# Density and volume per atom, computed for crystals of space group P-4m2 that contain antimony

We calculated density and volume per atom for 6 crystals of space group P-4m2 that contain antimony with PET-OMAD-S, using UPET, and put the results in the table below. The mean atomic mass is fixed by the formula alone and isn't an output of the calculations.

```
crystal     density (g/cm³)  mean atomic mass (u)  volume per atom (Å³)
Al2SbP                 3.51                    52                 24.43
B2SbP                  5.04                    44                 14.37
Ga2SbP                 5.05                    73                 24.01
GaSbAs2                5.23                    85                 27.08
Zr2CuSb3               7.90                   102                 21.41
Cd2AgAuSb2             9.12                   129                 23.45
```

- Cd2AgAuSb2 has the highest density here, 9.12 g/cm³. At the other end is Al2SbP, with 3.51 g/cm³.
- There's a general trend here: the higher the mean atomic mass, the higher the density, more or less.
- Al2SbP and B2SbP don't follow the trend. The mean atomic mass of Al2SbP is 52 u, that of B2SbP 44 u, yet Al2SbP has the lower density: 3.51 g/cm³ against 5.04 g/cm³.
- So Al2SbP has the heavier atoms and still the lower density. The reason is space: its atoms take up 24.43 Å³ each, against 14.37 Å³ for B2SbP.
- The 3 crystals that contain phosphorus have a mean density of 4.53 g/cm³, the rest 7.42 g/cm³.
- In the series B2SbP 5.04 g/cm³, Al2SbP 3.51 g/cm³, Ga2SbP 5.05 g/cm³, only one element changes down its group, but density goes up and down.